Calculated values: work function and density of states near the Fermi level of films with (0001) faces

All values below are calculated results, not measurements: work function and density of states near the Fermi level of 6 films with (0001) faces, obtained with LDA using GPAW. The input structures are r2SCAN-relaxed.

\begin{tabular}{lrrrr}
\hline
crystal & crystal structure & film & work function (eV) & DOS within 0.2 eV of the Fermi level (states/eV per atom) \\
\hline
NbSi2(0001) & P6\_422 & 4.4 Å & 4.6 & 0.619 \\
In(0001) & hcp & 7.9 Å & 4.3 & 0.575 \\
Ag(0001) & P6\_3/mmc & 11.7 Å & 4.9 & 0.293 \\
LuAl3(0001) & P6\_3/mmc & 9.2 Å & 4.2 & 0.688 \\
Cu2Sn3(0001) & P6\_3/mmc & 6.3 Å & 4.3 & 0.622 \\
HfCu2P2(0001) & P-3m1 & 12.1 Å & 4.8 & 0.170 \\
\hline
\end{tabular}

The work function of Ag(0001) is the largest in the set (4.9 eV), and that of LuAl3(0001) is the smallest (4.2 eV). Density of states near the Fermi level and work function run against each other here: a higher density of states near the Fermi level mostly comes with a smaller work function. The tendency breaks for NbSi2(0001) and In(0001). Although the density of states near the Fermi level of NbSi2(0001) (0.619 states/eV per atom) is higher than that of In(0001) (0.575 states/eV per atom), the work function of NbSi2(0001) (4.6 eV) is larger than that of In(0001) (4.3 eV).